**Bulk modulus and mean nearest-neighbour distance of crystals that contain nickel**

The table lists bulk modulus and mean nearest-neighbour distance for 9 crystals that contain nickel. All values were calculated with PET-OMat-S in UPET 0.3.1.

<table>
<tr><th>crystal</th><th>structure</th><th>bulk modulus (GPa)</th><th>mean nearest-neighbour distance (Å)</th></tr>
<tr><td>YNiIr</td><td>Pma2</td><td>150.96</td><td>2.7103</td></tr>
<tr><td>FeNi2Pt3</td><td>Pmmm</td><td>179.93</td><td>2.6471</td></tr>
<tr><td>CdNi2Au2Ge</td><td>P-6m2</td><td>132.12</td><td>2.6147</td></tr>
<tr><td>YZr2Al3Ni3</td><td>Imm2</td><td>115.76</td><td>2.5969</td></tr>
<tr><td>Ni3PtW</td><td>Cm</td><td>235.04</td><td>2.5578</td></tr>
<tr><td>VCo3NiMo</td><td>C2</td><td>210.46</td><td>2.5150</td></tr>
<tr><td>MnCoNi5Pt</td><td>Immm</td><td>180.85</td><td>2.5047</td></tr>
<tr><td>Co3Ni2Cu2</td><td>I4mm</td><td>172.54</td><td>2.4756</td></tr>
<tr><td>Ba2FeNiO6</td><td>P4/mmm</td><td>103.47</td><td>2.1445</td></tr>
</table>

The mean nearest-neighbour distance and the bulk modulus of these crystals vary independently, as far as the table shows.